# A comparison of lattice parameter c and density in crystals of space group P1 that contain nitrogen

In the following table, 17 crystals of space group P1 that contain nitrogen are compared by their lattice parameter c and density. These values come from calculations with SevenNet-l3i5 in SevenNet.

| crystal | c (Å) | density (g/cm³) |
|---|---|---|
| MgZnSi2P3N | 7.4872 | 2.977 |
| Mg2Zn2Si4P5N3 | 7.3775 | 3.120 |
| Si3GeN4O2 | 5.3319 | 3.226 |
| Mg2Zn2Si4P3N5 | 6.8685 | 3.406 |
| Mg4Zr2SiGeN8 | 6.7948 | 3.890 |
| SiGe2CN4O2 | 5.2008 | 3.961 |
| SiGe3N4O2 | 5.4644 | 4.068 |
| GaInP2N4O2 | 5.2397 | 4.328 |
| Al3Ga3PN5 | 5.6634 | 4.378 |
| Mg4SiGeSn2N8 | 6.7911 | 4.409 |
| Al2Ga4PN5 | 5.6829 | 4.785 |
| Y2Sc6AlGaN10 | 7.2514 | 4.793 |
| Al2GaInSbN3 | 7.3178 | 5.117 |
| Mg4Hf2SiGeN8 | 6.7696 | 5.333 |
| Ga2In2SbN3 | 8.2591 | 5.910 |
| HfSi4PbN8 | 5.8587 | 6.344 |
| YScIn2N4 | 6.6905 | 6.638 |

Comparing the lattice parameter c with the density does not show a clear pattern in this table. Mg2Zn2Si4P5N3 and Al2GaInSbN3 are almost equal in lattice parameter c, at 7.3775 Å and 7.3178 Å, yet they differ clearly in density, which is 3.120 g/cm³ for Mg2Zn2Si4P5N3 and 5.117 g/cm³ for Al2GaInSbN3.